Results for crystals that contain selenium: band gap, mean nearest-neighbour distance and density

The unnamed code was used to calculate band gap, mean nearest-neighbour distance and density at the PBE+U level for 6 crystals that contain selenium, and the table reports the values obtained.

```
crystal             band gap (eV)  mean nearest-neighbour distance (Å)  density (g/cm³)
ZnSe (zinc blende)          1.279                                2.490            5.043
Zn2TeSe (P-4m2)             0.955                                2.560            5.246
GaCuSe2 (I-42d)             0.700                                2.459            5.264
Cu2SeS (P-6m2)              0.000                                2.548            6.004
Cu2SeO (P-6m2)              0.000                                2.306            6.862
NdSe (rock salt)            0.000                                2.989            6.943
```

On the whole, band gap decreases as density increases. Entries with a higher density mostly show a smaller band gap. Of the crystals in the table, 3 contain copper. Their mean band gap is 0.233 eV, compared with 0.745 eV for the others.